Calculations with r2SCAN in the unnamed plane-wave code provided the density of states near the Fermi level, defect formation energy and maximum shift of a host atom of 12 point defects in crystals that contain aluminium, which are presented in the following table.

| crystal | crystal structure | defect | DOS within 0.4 eV of the Fermi level (states/eV per atom) | defect formation energy (eV) | max. shift of a host atom (Å) |
|---|---|---|---|---|---|
| Al8CoCuRu2 | P4/mmm | Ru vacancy (next to 8 Al and 2 Co), cell of 23 atoms | 0.36 | 2.9 | 0.061 |
| Al3In | I4/mmm | Al vacancy (site 1 of 2), cell of 35 atoms | 0.42 | 0.2 | 0.220 |
| AlSi2O6 | C222 | Al vacancy, cell of 35 atoms | 0.70 | 16.2 | 0.147 |
| ThAl3 | P6_3/mmc | C interstitial, cell of 25 atoms | 0.43 | 0.8 | 0.125 |
| AlGaAsN | P3m1 | N vacancy, cell of 35 atoms | 0.19 | 1.8 | 0.805 |
| Al3Rh2Ru | P4/mmm | Rh-on-Ru antisite, cell of 24 atoms | 0.22 | −1.0 | 0.020 |
| Al4CuPt | R-3m | C interstitial, cell of 25 atoms | 0.29 | 2.4 | 0.700 |
| LaYAl6 | P-6m2 | Al vacancy (site 1 of 2), cell of 47 atoms | 0.36 | 1.7 | 0.115 |
| Al2NiRu | P4/mmm | Al-on-Ru antisite, cell of 32 atoms | 0.33 | 1.4 | 0.107 |
| AlCu6Sn | Pmm2 | Cu vacancy (site 2 of 4), cell of 31 atoms | 0.29 | 0.7 | 0.140 |
| Lu2AlGaB8 | Amm2 | Lu vacancy, cell of 23 atoms | 0.14 | 4.0 | 0.223 |
| Y3Ti3Al2C2 | P4mm | Ti interstitial, cell of 31 atoms | 0.72 | 1.1 | 1.092 |

Taken across the table, maximum shift of a host atom and defect formation energy vary without any evident pattern between them. The largest maximum shift of a host atom in the table belongs to the Ti interstitial in Y3Ti3Al2C2, with 1.092 Å. At the other end of the range lies the Rh-on-Ru antisite in Al3Rh2Ru, with 0.020 Å. Crystals that contain ruthenium, 3 in number, show a mean maximum shift of a host atom of 0.063 Å, while the others show 0.396 Å.

Only neutral defects are considered, and the energies refer to exchange of atoms with the pure elements.